Results for volume per atom and density of crystals that contain aluminium

For 10 crystals that contain aluminium, the volume per atom and density were calculated with PBE using VASP, and the values are given below.

| crystal | volume per atom (Å³) | density (g/cm³) |
|---|---|---|
| Na4AlO (P-1) | 23.2 | 1.61 |
| Ca2Al2O (P4mm) | 25.8 | 1.93 |
| Al4N3 (P3m1) | 11.8 | 3.03 |
| Al5As (Cmmm) | 17.9 | 3.24 |
| Al4Te (P4/mmm) | 21.6 | 3.62 |
| Al2GaN3 (Cmc2_1) | 11.0 | 4.17 |
| Al3InN4 (I-42m) | 11.8 | 4.43 |
| Ga3AlN4 (Cm) | 11.5 | 5.29 |
| Al3In8N12 (Cm) | 14.9 | 5.65 |
| AlFe3B (Pm-3m) | 10.8 | 6.31 |

For AlFe3B a density of 6.31 g/cm³ was obtained, the highest in the set, and for Na4AlO one of 1.61 g/cm³, the lowest. Where the density is higher, the volume per atom is mostly smaller. One exception is given by Al3In8N12, whose density (5.65 g/cm³) is higher than that of Al2GaN3 (4.17 g/cm³) while its volume per atom (14.9 Å³) is larger than that of Al2GaN3 (11.0 Å³). A larger volume per atom is found for Al3In8N12 than for Al2GaN3, yet Al3In8N12 is the denser. Density equals the mean atomic mass divided by the volume per atom, and the mean atomic mass of Al3In8N12, 50.76 u, is sufficiently higher than that of Al2GaN3, 27.62 u, to explain this. It is known that PBE usually gives volumes slightly larger than measured, which leads to densities that are slightly too low.